Mean nearest-neighbour distance and band gap for a set of sheets that contain oxygen

The table below gives the mean nearest-neighbour distance and band gap of 13 sheets that contain oxygen, calculated with LDA in GPAW 26.7.0.

```
crystal                  form  mean nearest-neighbour distance (Å)  band gap (eV)
HfO2             single layer                                 2.08            4.9
TiO2             single layer                                 1.95            2.8
NbO2             single layer                                 2.04            0.0
TaO2             single layer                                 2.05            0.0
PtO2       parallel, O over O                                 2.00            1.5
NbVO4            single layer                                 1.93            0.0
NiO              single layer                                 1.85            0.0
MgSi2GeO6        single layer                                 1.81            3.7
CeZrS2O2         single layer                                 2.33            0.9
NbSeO            single layer                                 2.23            0.0
CuSnO2               2 layers                                 1.98            0.0
VO2              single layer                                 1.91            0.0
GaBCO            single layer                                 1.76            1.4
```

There is no evident connection between the mean nearest-neighbour distance and the band gap among these crystals.